For 17 crystals of four elements, minimum direct gaps were calculated with LDA (VWN) using FLEUR. The results are listed below. Before the calculations, each structure was relaxed with HSE06. The mean atomic mass needs no calculation. It is fixed by the formula.

| crystal | structure | minimum direct gap (eV) | mean atomic mass (u) |
|---|---|---|---|
| Sr2VAlO6 | Fm-3m | 1.37 | 34.9 |
| Sr2NbAlO6 | Fm-3m | 3.08 | 39.1 |
| Ca2HfTiO6 | P4/mmm | 1.88 | 40.3 |
| Sr2TaAlO6 | Fm-3m | 3.62 | 47.9 |
| Sr2HfTiO6 | P4/mmm | 2.01 | 49.8 |
| AlGaAsP | Pmm2 | 1.27 | 50.7 |
| Rb2Li2Br2O | I4/mmm | 1.90 | 51.5 |
| Ba2HfTiO6 | P4/mmm | 1.90 | 59.7 |
| Rb2K2Br2O | I4/mmm | 0.79 | 60.7 |
| LiAlCd2Se4 | I-42m | 1.44 | 71.8 |
| Ba3ZnP2O | P4/mmm | 0.38 | 79.3 |
| AlCd2AgSe4 | I-42m | 0.56 | 84.4 |
| Cs2Rb2Br2O | I4/mmm | 0.25 | 87.5 |
| Ti4PdPt3Ge4 | P-43m | 0.85 | 97.8 |
| Zr4PdPt3Ge4 | P-43m | 0.99 | 112.3 |
| HgPb2SeS2 | P-3m1 | 0.58 | 126.3 |
| Hf4PdPt3Ge4 | P-43m | 0.91 | 141.3 |

The largest minimum direct gap in the table belongs to Sr2TaAlO6 at 3.62 eV, the smallest to Cs2Rb2Br2O at 0.25 eV. Minimum direct gap generally runs against mean atomic mass: crystals whose mean atomic mass is higher mostly have a smaller minimum direct gap.

The tendency does not hold for Hf4PdPt3Ge4 and Ba3ZnP2O. With mean atomic mass values of 141.3 u and 79.3 u, the minimum direct gap of Hf4PdPt3Ge4 is larger: 0.91 eV against 0.38 eV. The same deviation appears for Sr2HfTiO6 and Sr2VAlO6. With 49.8 u against 34.9 u, the mean atomic mass of Sr2HfTiO6 is higher. Its minimum direct gap, 2.01 eV, is nevertheless larger than that of Sr2VAlO6, 1.37 eV. Down the group, minimum direct gap does not change in one direction: Ti4PdPt3Ge4 0.85 eV, Zr4PdPt3Ge4 0.99 eV, Hf4PdPt3Ge4 0.91 eV.